Table of band gap and mean nearest-neighbour distance for crystals that contain zinc

Listed here are 7 crystals that contain zinc with their band gap and mean nearest-neighbour distance, as calculated with HSE06+D3(BJ) in the unnamed plane-wave code. The mean atomic mass in the table is not a result of the calculations. It follows directly from the formula.

| crystal | structure | mean atomic mass (u) | band gap (eV) | mean nearest-neighbour distance (Å) |
|---|---|---|---|---|
| ZnH6C2 | P2_1/c | 10.6 | 5.471 | 1.1848 |
| Zn2SiGeSe6 | R3 | 70.5 | 1.020 | 2.3946 |
| ZnSiSe3 | R-3 | 66.1 | 1.524 | 2.3819 |
| ZnH10C10Br4N2 | P2_1/c | 20.1 | 2.842 | 1.3360 |
| ZnH10C10N2F4 | P2_1/c | 11.1 | 3.794 | 1.2236 |
| ZnO | rock salt | 40.7 | 2.871 | 2.1180 |
| ZnGeSe3 | R-3 | 75.0 | 0.632 | 2.4044 |

I find no exception: each crystal holds the same place whether I rank by mean nearest-neighbour distance or by mean atomic mass. The mean nearest-neighbour distance ranges from 1.1848 Å for ZnH6C2 to 2.4044 Å for ZnGeSe3.

Some of these crystals exist only on paper, and calculations like these do not show whether all of them can be made.